Here you will find 19 crystals of space group Pmmn with their density, formation energy and mean nearest-neighbour distance, each value calculated using PET-OMat-S as implemented in UPET 0.3.1.

```
crystal,density (g/cm³),formation energy (eV/atom),mean nearest-neighbour distance (Å)
GaPt2Bi,13.64,-0.43,2.64
TaNi3,12.07,-0.36,2.53
Cu2AuSn,11.31,-0.04,2.72
NiPd,10.39,0.03,2.55
CoPd,10.29,0.04,2.51
Ni3Pd,9.75,0.05,2.50
Ni3Sb,9.61,-0.13,2.58
Cu2AgSn,9.09,0.04,2.73
VNi3,8.45,-0.25,2.48
NiGe,8.23,-0.21,2.38
Nb2SiC,6.51,-0.32,2.26
CoSi,6.47,-0.42,2.34
ScInN2,6.35,-0.82,2.26
TiNbSiGe,6.25,-0.41,2.59
AlNi,5.68,-0.45,2.46
ScGaN2,5.54,-0.97,2.15
ScTiN2,4.80,-1.87,2.15
ScAlN2,4.13,-1.54,2.09
Al5Cu,3.49,0.00,2.70
```

Of all entries, Ni3Pd has the highest formation energy (0.05 eV/atom) and ScTiN2 has the lowest formation energy (−1.87 eV/atom). By and large, the mean nearest-neighbour distance and the formation energy rise together here: where the mean nearest-neighbour distance is larger, the formation energy is usually higher too. A case that breaks the pattern is GaPt2Bi. Its mean nearest-neighbour distance of 2.64 Å is larger than the 2.50 Å of Ni3Pd, and yet its formation energy, at −0.43 eV/atom, is lower than the 0.05 eV/atom of Ni3Pd. Consider ScAlN2 −1.54 eV/atom, ScGaN2 −0.97 eV/atom, ScInN2 −0.82 eV/atom. Only one element differs between neighbours, moving down a group, and the formation energy grows at each step. Among these crystals, 4 contain nitrogen. Their mean formation energy is −1.30 eV/atom, while the rest have a mean formation energy of −0.19 eV/atom.